Below are the density, basal-plane lattice thermal conductivity at 300 K and maximum zone-centre phonon frequency without LO shift of 7 crystals that contain nitrogen, all calculated in VASP at the PBEsol level.

```
crystal    structure  density (g/cm³)  basal-plane lattice thermal conductivity at 300 K (W/(m K))  max. phonon at Γ, no LO shift (cm⁻¹)
SrZn2N2        P-3m1             6.18                                                            9                                   459
Sc3InN4         R-3m             5.50                                                           14                                   634
Al2GaInN4        R3m             5.14                                                           83                                   766
GaAl3N4        I-42m             4.01                                                           99                                   711
Al4As3N        I-42m             3.81                                                           29                                   573
AlB3N4          P3m1             3.43                                                          204                                  1204
ScAl5N6        P-4m2             3.30                                                          127                                   828
```

In most pairs of crystals, the one with the higher maximum zone-centre phonon frequency without LO shift also has the higher basal-plane lattice thermal conductivity at 300 K. Sc3InN4 goes against this: its maximum zone-centre phonon frequency without LO shift is higher than that of Al4As3N (634 cm⁻¹ against 573 cm⁻¹), yet its basal-plane lattice thermal conductivity at 300 K is lower (14 W/(m K) against 29 W/(m K)).